Table of effective hole mass, formation energy and effective electron mass for crystals of three elements

Using GPAW, I obtained the effective hole mass, formation energy and effective electron mass of 13 crystals of three elements at the r2SCAN+D3(BJ) level. These calculated values are listed in the table. The mean atomic mass is given for reference and comes from the chemical formula, not from any calculation.

| crystal | structure | hole mass (mₑ) | formation energy (eV/atom) | electron mass (mₑ) | mean atomic mass (u) |
|---|---|---|---|---|---|
| BiSbI6 | P312 | 1.129 | -0.73 | 0.40 | 136.52 |
| BiSb3Te6 | Pm | 0.155 | -0.16 | 0.12 | 133.99 |
| W4Se7S | Cm | 0.799 | -0.67 | 0.54 | 110.02 |
| In2TeSe | P3m1 | 0.176 | -0.54 | 0.10 | 109.05 |
| In2SeS | Pnma | 0.293 | -0.71 | 0.15 | 85.17 |
| Sn3Se4S2 | Cm | 0.476 | -0.49 | 0.36 | 81.79 |
| Ga4TeSe3 | P-3m1 | 0.306 | -0.60 | 0.15 | 80.43 |
| SnSeS | Cm | 0.452 | -0.52 | 0.38 | 76.58 |
| Hg2SO4 | P2/c | 0.512 | -1.07 | 0.38 | 71.03 |
| HfSnS4 | P3m1 | 0.924 | -1.25 | 0.57 | 70.91 |
| W3MoS12 | P4 | 1.714 | -0.51 | 0.41 | 64.51 |
| Zn2CdS3 | P3m1 | 0.459 | -0.95 | 0.18 | 56.56 |
| Ge3Sb2O9 | P6_3/m | 1.516 | -1.65 | 1.02 | 43.24 |

The calculated effective electron mass is smallest for In2TeSe, with 0.10 mₑ, and largest for Ge3Sb2O9, with 1.02 mₑ. Crystals with a larger effective electron mass tend to have a larger effective hole mass as well, although the trend is not strict.

An exception is W4Se7S: its effective electron mass of 0.54 mₑ is larger than that of BiSbI6 (0.40 mₑ), but its effective hole mass is smaller, 0.799 mₑ compared with 1.129 mₑ. Averaged over the 3 crystals that contain tellurium, the effective electron mass is 0.12 mₑ. For the other crystals the mean is 0.44 mₑ.